# Computed elastic constant C33 and shear modulus for crystals of space group P-6m2

The elastic constant C33 and shear modulus below are computed values. We got them with PBE+D3(BJ) in the unnamed code, for 17 crystals of space group P-6m2. The mean atomic mass isn't a calculated result. It follows straight from the formula.

| crystal | C33 (GPa) | mean atomic mass (u) | shear modulus (GPa) |
|---|---|---|---|
| NbReS4 | 77.63 | 68 | 27.44 |
| NbTeSe | 74.60 | 100 | 15.15 |
| TaNbW2Se4S4 | 70.81 | 90 | 37.53 |
| WTeS | 69.89 | 114 | 43.71 |
| WMoTe4 | 69.05 | 132 | 40.71 |
| WMoSe2S2 | 66.34 | 84 | 45.86 |
| WMoSe4 | 66.24 | 99 | 43.04 |
| ReMo3S8 | 65.74 | 61 | 42.34 |
| MoSeS | 64.45 | 69 | 43.67 |
| TaMoSe2S2 | 64.19 | 83 | 35.48 |
| WMoS4 | 63.92 | 68 | 47.02 |
| TiTaSe4 | 63.09 | 91 | 34.06 |
| WMoS2O2 | 60.41 | 63 | 47.39 |
| TiMoS4 | 58.74 | 45 | 30.94 |
| WMoO4 | 56.40 | 57 | 58.07 |
| ZrMoS4 | 55.86 | 53 | 23.50 |
| Al4B4AsP3N4 | 32.83 | 23 | 49.14 |

For the elastic constant C33, the two ends are NbReS4 at 77.63 GPa and Al4B4AsP3N4 at 32.83 GPa. Now compare the elastic constant C33 with the mean atomic mass. A higher elastic constant C33 mostly comes with a higher mean atomic mass.

Here's an exception. The elastic constant C33 of NbReS4, 77.63 GPa, is higher than the 66.24 GPa of WMoSe4. Even so, the mean atomic mass of NbReS4 is lower: 68 u, where WMoSe4 has 99 u. Put ReMo3S8 and TiTaSe4 side by side as well. Elastic constant C33: 65.74 GPa for ReMo3S8, 63.09 GPa for TiTaSe4. So ReMo3S8 is the one with the higher elastic constant C33. Mean atomic mass: 61 u for ReMo3S8, 91 u for TiTaSe4. Here the mean atomic mass of ReMo3S8 is the lower one.